Calculated gap between filled and empty levels, defect formation energy and outward shift of the neighbours of point defects in crystals that contain cadmium

Using PBEsol as implemented in Quantum ESPRESSO, we computed the gap between filled and empty levels, defect formation energy and outward shift of the neighbours of 11 point defects in crystals that contain cadmium. The table below summarizes these values.

```
crystal,crystal structure,defect,gap between filled and empty levels (eV),defect formation energy (eV),mean outward shift of neighbours (Å)
Cd4Te2SeS,R3m,"Te-on-S antisite, cell of 32 atoms",0.097,0.38,0.2
Ca2MgCdI2N2,Cmm2,"Mg-on-Ca antisite, cell of 32 atoms",0.693,0.83,-0.1
Cr2CdSe4,spinel,"Cd-on-Cr antisite, cell of 28 atoms",0.000,0.99,0.2
Sr4CdHgGe2,R-3m,"Sr vacancy (next to 1 Cd, 4 Ge and 3 Hg), cell of 31 atoms",0.000,1.30,-0.6
MgZnCd2O4,P3m1,"O vacancy (next to 4 Cd), cell of 31 atoms",1.216,1.88,-0.3
Cd5HgTeSe5,P3m1,"Cd vacancy (site 1 of 5), cell of 35 atoms",0.000,2.06,-0.4
Cd3HgTe2Se2,P3m1,"Cd vacancy (site 3 of 3), cell of 31 atoms",0.000,2.35,-0.2
Cd2TeSe,P3m1,"Cd vacancy (next to 3 Se and 1 Te), cell of 35 atoms",0.000,2.57,-0.2
ZnCdO2,P3m1,"O vacancy (next to 1 Cd and 3 Zn), cell of 31 atoms",0.602,3.31,-0.1
CaCdO2,P4/mmm,"O vacancy (next to 4 Ca and 2 Cd), cell of 31 atoms",0.588,4.57,0.0
Ba3CdF8,Pm,"F vacancy (site 6 of 8), cell of 23 atoms",0.000,5.59,-0.2
```

The values of the defect formation energy span from 0.38 eV, found for the Te-on-S antisite in Cd4Te2SeS, to 5.59 eV, found for the F vacancy in Ba3CdF8. Within this table, the outward shift of the neighbours and the defect formation energy show no clear relation to each other.

The defects are neutral, and their energies refer to atoms exchanged with the pure elements.